## Computed Fermi velocity and density of states near the Fermi level of crystals of three elements

Calculated values of Fermi velocity and density of states near the Fermi level follow for 18 crystals of three elements. Method: optB86b-vdW. Program: VASP 6.6.1. All geometries come from a prior relaxation with PBEsol. Mean atomic mass is included for reference. It is derived from the formula alone.

| crystal | structure | mean atomic mass (u) | mean Fermi velocity (×10⁵ m/s) | DOS within 0.2 eV of the Fermi level (states/eV per atom) |
|---|---|---|---|---|
| CdSnTe2 | R-3m | 121.58 | 6.28 | 0.27 |
| TiIrRu2 | P4/mmm | 110.56 | 3.44 | 1.11 |
| GaInSb2 | Cm | 107.02 | 8.95 | 0.40 |
| FeNiTe2 | P-3m1 | 92.43 | 3.04 | 0.94 |
| InBSb2 | R3m | 92.29 | 4.64 | 0.23 |
| TiAgRu2 | P4/mmm | 89.47 | 3.11 | 1.16 |
| LiAg2Sn | Heusler | 85.35 | 12.23 | 0.23 |
| Zn2TeSe | R-3m | 84.33 | 6.24 | 0.32 |
| HfTiC | R3m | 79.46 | 3.21 | 0.59 |
| NbWC2 | P4/mmm | 75.19 | 8.02 | 0.40 |
| TaNbC2 | Pmm2 | 74.47 | 3.54 | 0.81 |
| TaNbC2 | P4/mmm | 74.47 | 8.62 | 0.34 |
| FeNiSe2 | P-3m1 | 68.12 | 2.58 | 1.05 |
| Li2MgTl | Heusler | 60.64 | 10.14 | 0.31 |
| TiMoC | P3m1 | 51.94 | 2.08 | 0.64 |
| TiCrC2 | R-3m | 30.97 | 2.82 | 0.50 |
| NaNiO2 | R-3m | 28.42 | 1.35 | 0.54 |
| NaTiO2 | R-3m | 25.71 | 3.14 | 0.49 |

LiAg2Sn has the highest Fermi velocity in the table, at 12.23 ×10⁵ m/s. NaNiO2 has the lowest, at 1.35 ×10⁵ m/s. Crystals with a higher Fermi velocity mostly have a lower density of states near the Fermi level. Compare TiIrRu2 and NaNiO2. Fermi velocity: 3.44 ×10⁵ m/s and 1.35 ×10⁵ m/s. Density of states near the Fermi level: 1.11 states/eV per atom and 0.54 states/eV per atom. So TiIrRu2 has the higher Fermi velocity but the higher density of states near the Fermi level. Mean Fermi velocity: 2.32 ×10⁵ m/s for the 3 crystals that contain nickel, 5.76 ×10⁵ m/s for the rest.